# Computed distance to the site's neighbours and substitution energy for point defects in crystals that contain bismuth

The table lists the distance to the site's neighbours and substitution energy of 17 point defects in crystals that contain bismuth, calculated with r2SCAN+D3(BJ) in the unnamed plane-wave code.

\begin{tabular}{lrrrr}
\hline
crystal & crystal structure & defect & mean distance to neighbours (Å) & substitution energy (eV) \\
\hline
La2BiO2 & I4/mmm & N-doped, cell of 25 atoms & 2.3169 & 4.33 \\
SrBi2O6 & P-31m & S-doped, cell of 27 atoms & 2.5155 & 1.92 \\
InBi3Se6 & Cm & Ti-doped, cell of 30 atoms & 2.6791 & -1.79 \\
Bi2Te2S & R-3m & P-doped, cell of 35 atoms & 2.6965 & 1.63 \\
BiS2 & C2/m & Sb-doped, cell of 36 atoms & 2.7102 & 0.36 \\
BiSbTeSe2 & R3m & As-doped, cell of 35 atoms & 2.7182 & 0.85 \\
Bi2TeI & R-3m & P-doped, cell of 32 atoms & 2.7298 & 0.99 \\
Bi3SbTe5Se & R3m & S-doped, cell of 40 atoms & 2.7741 & 0.01 \\
Bi2S2O & Cmme & P-doped, cell of 30 atoms & 2.8003 & 2.02 \\
BiI & C2/m & Te-doped, cell of 24 atoms & 2.9633 & 1.20 \\
Bi2Sb4Te9 & Cm & P-doped, cell of 30 atoms & 2.9852 & 1.17 \\
Bi2Se3 & R-3m & Sb-doped, cell of 35 atoms & 2.9975 & 1.53 \\
Bi2Te3 & R-3m & Si-doped, cell of 35 atoms & 2.9992 & 3.04 \\
Bi3SbTe3Se3 & Cm & Sn-doped, cell of 30 atoms & 3.0146 & 0.26 \\
Bi3Se4 & R-3m & S-doped, cell of 28 atoms & 3.0190 & -0.08 \\
GeBiTe3 & P-31m & Sb-doped, cell of 30 atoms & 3.1088 & 0.44 \\
Mg3BiSb & P3m1 & In-doped, −0.8\% biaxial strain in the (0001) plane, cell of 30 atoms & 3.1802 & 1.11 \\
\hline
\end{tabular}

Within this set, the distance to the site's neighbours shows no consistent dependence on the substitution energy. For the 3 crystals that contain oxygen, the distance to the site's neighbours averages 2.5442 Å. The remaining crystals average 2.8983 Å.

Defect energies are stated for neutral defects, with atoms exchanged with the pure elements.